## Calculated lattice parameter a and effective hole mass for crystals of space group P-43m that contain sulfur

Below are 8 crystals of space group P-43m that contain sulfur. For each, the lattice parameter a and effective hole mass are given. The values come from PBEsol calculations in SIESTA.

| crystal | a (Å) | hole mass (mₑ) |
|---|---|---|
| NaLi4Ag3S4 | 5.978 | 0.5 |
| Mg3CdS4 | 5.727 | 0.6 |
| Li4InAg3S4 | 6.107 | 1.3 |
| KLi4Ag3S4 | 6.100 | 0.5 |
| NbCu3S4 | 5.451 | 0.8 |
| VCu3S4 | 5.341 | 0.7 |
| Li3VS4 | 5.913 | 1.7 |
| TaCu3S4 | 5.459 | 0.8 |

Of all entries, Li4InAg3S4 has the largest lattice parameter a: 6.107 Å. At the other end is VCu3S4, with 5.341 Å. The effective hole mass does not predict the lattice parameter a here. No clear tendency is visible.

The lattice parameter a increases step by step in VCu3S4 5.341 Å, NbCu3S4 5.451 Å, TaCu3S4 5.459 Å. Only one element changes, down the group. For the 3 crystals that contain copper, the lattice parameter a averages 5.417 Å. The remaining crystals average 5.965 Å. Some of these crystals exist only as calculations. Whether all of them can be made is not shown here.